The table lists the formation energy, mean nearest-neighbour distance and density of 7 crystals that contain barium, calculated with PBEsol in VASP. The mean atomic mass is given by the composition and needs no calculation.

| crystal | mean atomic mass (u) | formation energy (eV/atom) | mean nearest-neighbour distance (Å) | density (g/cm³) |
|---|---|---|---|---|
| BaReBiSb (I4/mmm) | 163.6 | −0.010 | 2.996 | 9.65 |
| BaTiTe3 (P3m1) | 113.6 | −0.853 | 2.930 | 5.83 |
| Ba4Pd8Sb4PN3 (I4mm) | 98.0 | −0.311 | 2.487 | 7.72 |
| BaNiSe3 (P6_3/mmc) | 86.6 | −0.895 | 2.593 | 6.27 |
| Ba4BiSb2AsO12 (I4/mmm) | 63.4 | −2.102 | 2.184 | 7.15 |
| CsBaNa4 (P-6m2) | 60.4 | 0.017 | 3.859 | 2.11 |
| Ba2YCu3O7 (Pmmm) | 51.2 | −1.912 | 2.074 | 6.51 |

CsBaNa4 has the largest mean nearest-neighbour distance in the set, 3.859 Å, while Ba2YCu3O7 has the smallest mean nearest-neighbour distance, 2.074 Å. The formation energy and the mean nearest-neighbour distance tend to rise together across the table. Ba4Pd8Sb4PN3 has a higher formation energy than BaTiTe3, −0.311 eV/atom against −0.853 eV/atom. Its mean nearest-neighbour distance is nevertheless smaller, 2.487 Å against 2.930 Å. The calculations say nothing about whether each crystal can actually be made. Several of them are hypothetical.